Computed density, mean nearest-neighbour distance and formation energy for crystals of space group Cmmm

These are calculated values, not measured ones: density, mean nearest-neighbour distance and formation energy for 9 crystals of space group Cmmm, computed with PBEsol using VASP. The mean atomic mass follows from the formula alone and was not computed.

```
crystal,density (g/cm³),mean atomic mass (u),mean nearest-neighbour distance (Å),formation energy (eV/atom)
Y2PF3,3.14,44.30,2.2533,-2.94
SrLa,4.55,113.27,3.7168,0.19
WMoO5,4.84,51.40,1.8613,-1.92
MnPdF4,4.98,39.56,2.0363,-1.70
NbGaO4,5.76,37.77,1.9747,-2.41
Hf3TiS8,6.25,69.98,2.5598,-1.20
Y2AlGaNi8,7.57,62.01,2.4803,-0.52
Pb6Te4SeS,8.22,155.39,3.0689,-0.39
Fe3Co4Pt,10.82,74.79,2.4214,-0.02
```

SrLa has the largest mean nearest-neighbour distance in the table at 3.7168 Å, and WMoO5 the smallest mean nearest-neighbour distance at 1.8613 Å. There is a tendency for the mean atomic mass to be higher where the mean nearest-neighbour distance is larger. The trend breaks for MnPdF4 and WMoO5. Although MnPdF4 has the larger mean nearest-neighbour distance of the two (2.0363 Å and 1.8613 Å), its mean atomic mass is lower, at 39.56 u against 51.40 u.